**Table of density of states near the Fermi level, work function and surface energy for films with (100) faces that contain molybdenum**

Listed below are 6 films with (100) faces that contain molybdenum with their density of states near the Fermi level, work function and surface energy, calculated in VASP 6.6.1 at the PBE level.

```
crystal,crystal structure,film,DOS within 0.2 eV of the Fermi level (states/eV per atom),work function (eV),surface energy (J/m²)
Ta2WMo2(100),C2/m,13.1 Å,0.8,3.99,2.9
W2Mo3(100),C2/m,19.4 Å,0.7,4.11,3.0
VWMoSi6(100),Fmm2,4.5 Å,0.7,4.47,2.1
IrMo(100),Pmma,13.4 Å,0.8,4.77,2.5
RuMoN2(100),Pnnm,4.9 Å,0.7,4.84,0.7
PtMo(100),Pmma,11.3 Å,1.0,5.06,2.3
```

In most cases, a higher surface energy goes with a smaller work function. Compared with Ta2WMo2(100), W2Mo3(100) has a higher surface energy (3.0 J/m² against 2.9 J/m²) but a work function that is larger (4.11 eV against 3.99 eV). This pair runs against the tendency. A mean work function of 4.19 eV is found for the 3 crystals that contain tungsten, compared with 4.89 eV for the rest.